This exercise uses calculated data for 8 crystals of four elements. The table gives maximum atomic spin moment and degree of spin polarisation near the Fermi level, obtained with PBEsol in GPAW. The geometries used here come from an earlier relaxation with PBE. The mean atomic mass is not a calculated result. It follows directly from the chemical formula.

\begin{tabular}{lrrrr}
\hline
crystal & structure & mean atomic mass (u) & max. spin moment of an atom (μB) & degree of spin polarisation (\%) \\
\hline
Ba2FeMoO6 & Fm-3m & 52.24 & 3.66 & 100 \\
TiBeCdPb2 & P4/nmm & 116.74 & 0.10 & 5 \\
Cs2MnAuCl6 & P-3m1 & 73.04 & 3.99 & 72 \\
Ca2FeMoBi4 & P-4m2 & 133.48 & 2.46 & 19 \\
FeNiPdPt & Pmmm & 104.01 & 3.14 & 56 \\
RbScFeN2 & P-4m2 & 42.86 & 2.13 & 65 \\
CaTiBePb2 & P4/nmm & 102.27 & 0.79 & 15 \\
NiPt2RuSi4 & Pm & 82.78 & 0.18 & 1 \\
\hline
\end{tabular}

Look at the column for the degree of spin polarisation near the Fermi level. Its largest entry, 100 %, is that of Ba2FeMoO6. Its smallest entry, 1 %, is that of NiPt2RuSi4. A tendency appears when we sort by the degree of spin polarisation near the Fermi level. As the degree of spin polarisation near the Fermi level becomes higher, the maximum atomic spin moment mostly becomes larger. Ba2FeMoO6 and Cs2MnAuCl6 run against this tendency. Although Ba2FeMoO6 has the higher degree of spin polarisation near the Fermi level (100 %, compared with 72 % for Cs2MnAuCl6), its maximum atomic spin moment of 3.66 μB is smaller than the 3.99 μB of Cs2MnAuCl6.